Listed below are the bulk modulus and estimated Vickers hardness of 9 crystals that contain aluminium. All values were obtained from calculations with PET-OMAD-S in UPET.

```
crystal      structure  bulk modulus (GPa)  estimated Vickers hardness (GPa)
Al2AsN           P-4m2               113.7                                 8
Al3P2N          Cmc2_1               110.3                                 8
AlGa3P4          P-4m2                79.3                                 7
Al4AsP3           Amm2                78.6                                 6
AlGa2AsP2        I-4m2                74.8                                 6
Al4Sb3P           Amm2                56.9                                 4
Al2In2SbAs3       Amm2                55.4                                 4
AlIn4As5         I-4m2                55.0                                 4
Al3GaSb4            Pm                50.2                                 4
```

Crystals with a higher bulk modulus mostly have a higher estimated Vickers hardness as well.